# A computational survey of elastic constant C13 and Young's modulus in crystals of space group P-6m2 that contain oxygen

The following table summarizes calculated elastic constant C13 and Young's modulus for 8 crystals of space group P-6m2 that contain oxygen. The calculations employed SevenNet-0 as implemented in SevenNet. Values of the mean atomic mass follow from the formula of each crystal and are not calculation results.

| crystal | C13 (GPa) | mean atomic mass (u) | Young's modulus (GPa) |
|---|---|---|---|
| Sc2AlGaO6 | 130.3 | 28 | 223 |
| Ta2CO | 256.4 | 97 | 148 |
| YSc2AlO6 | 98.0 | 30 | 141 |
| La2ScGaO6 | 116.3 | 49 | 127 |
| Mg5HgO6 | 79.5 | 35 | 96 |
| Mg2ZnCuO4 | 101.1 | 30 | 92 |
| Ca2ZnO3 | 56.5 | 32 | 85 |
| Na2LiSbO4 | 27.1 | 30 | 35 |

Crystals with a higher Young's modulus tend to have a higher elastic constant C13. One departure from the trend concerns Sc2AlGaO6 and Ta2CO: the Young's modulus of Sc2AlGaO6 is higher (223 GPa versus 148 GPa), yet its elastic constant C13 (130.3 GPa) is lower than that of Ta2CO (256.4 GPa).